### Effective electron mass and lattice parameter a of crystals of space group P-3m1

The table below lists the effective electron mass and lattice parameter a of 6 crystals of space group P-3m1, all calculated with WC in Quantum ESPRESSO.

| crystal | electron mass (mₑ) | a (Å) |
|---|---|---|
| ScGaCu2O4 | 0.474 | 3.0869 |
| GaInCu2O4 | 0.471 | 3.1309 |
| CaBe2P2 | 0.418 | 3.7201 |
| CaBe2As2 | 0.388 | 3.8569 |
| CaMg2Sb2 | 0.296 | 4.6370 |
| CaMg2Bi2 | 0.040 | 4.7357 |

The effective electron mass is largest for ScGaCu2O4, at 0.474 mₑ, and smallest for CaMg2Bi2, at 0.040 mₑ. Sorting the crystals by lattice parameter a gives exactly the reverse of their order by effective electron mass, without exception.